Calculated formation energy and band gap for crystals of space group R3

We report the formation energy and band gap of 12 crystals of space group R3. All values were computed with PBEsol in VASP.

```
crystal      formation energy (eV/atom)  band gap (eV)
Ir3RuSi3Ge                        −0.51            0.0
LaLuYAlO6                         −3.35            4.0
LiHf2BiO6                         −2.79            3.1
La5YO9                            −3.53            3.9
ZrFe2PbO6                         −1.86            0.8
Ti2AlCuO6                         −2.67            1.0
LuYScAlO6                         −3.43            4.4
Sc2Al5InO12                       −3.03            4.2
Na2TiWO6                          −2.49            2.1
TiMn2SnO6                         −2.01            0.6
InFeBi2O6                         −1.35            0.7
Li2CrGeS6                         −0.53            0.0
```

Crystals with a higher formation energy tend to have a smaller band gap. The trend is not strict. The trend does not hold for Sc2Al5InO12 and La5YO9. Sc2Al5InO12 has a formation energy of −3.03 eV/atom, which is higher than the −3.53 eV/atom of La5YO9. Its band gap of 4.2 eV is still larger than the 3.9 eV of La5YO9.

The formation energy spans from −3.53 eV/atom for La5YO9 to −0.51 eV/atom for Ir3RuSi3Ge. For the 3 crystals that contain yttrium, the formation energy averages −3.44 eV/atom. For the others, it averages −1.92 eV/atom.